# Maximum shift of a host atom, outward shift of the neighbours and defect formation energy calculated for point defects in crystals that contain aluminium

Listed below are 9 point defects in crystals that contain aluminium together with their maximum shift of a host atom, outward shift of the neighbours and defect formation energy. Each value comes from a calculation with MACE-MPA-0 in MACE.

| crystal | crystal structure | defect | max. shift of a host atom (Å) | mean outward shift of neighbours (Å) | defect formation energy (eV) |
|---|---|---|---|---|---|
| AlGaAsP | Pmm2 | Ga-on-As antisite, cell of 32 atoms | 0.055 | 0.02 | 1.72 |
| Al3Ni2 | P-3m1 | Ni vacancy, cell of 29 atoms | 0.077 | 0.00 | 1.90 |
| Ga3AlAs4 | P3m1 | As vacancy (site 1 of 4), cell of 31 atoms | 0.706 | -0.33 | 3.29 |
| ZnAl4Pd | I222 | Pd vacancy, −1.2% biaxial strain in the (100) plane, cell of 23 atoms | 0.210 | -0.08 | 2.21 |
| AlNi | CsCl type | Al-on-Ni antisite, cell of 32 atoms | 0.099 | 0.10 | 3.24 |
| AlIn3SbAs3 | R3m | Sb-on-As antisite (site 3 of 3), cell of 32 atoms | 0.126 | 0.12 | 0.24 |
| AlGa4As5 | I-4 | Al-on-As antisite (next to 1 Al and 3 Ga), cell of 30 atoms | 0.048 | 0.02 | 1.86 |
| Al2B3N5 | C2 | N vacancy (site 1 of 3), cell of 29 atoms | 0.364 | 0.11 | 4.57 |
| Al3GaO6 | Cm | Al vacancy (site 2 of 3), cell of 29 atoms | 0.187 | 0.11 | 12.41 |

At the upper end of the defect formation energy values is the Al vacancy in Al3GaO6, with 12.41 eV. At the lower end is the Sb-on-As antisite in AlIn3SbAs3, with 0.24 eV. The maximum shift of a host atom and the defect formation energy mostly move in the same direction. A crystal with a larger maximum shift of a host atom usually also has a higher defect formation energy. Comparing the As vacancy in Ga3AlAs4 with the Al vacancy in Al3GaO6 shows an exception. The maximum shift of a host atom of the As vacancy in Ga3AlAs4 is larger (0.706 Å against 0.187 Å), while its defect formation energy is lower (3.29 eV against 12.41 eV). Splitting the table by whether the crystals contain arsenic gives 4 crystals with a mean defect formation energy of 1.78 eV, and a mean of 4.87 eV for the rest.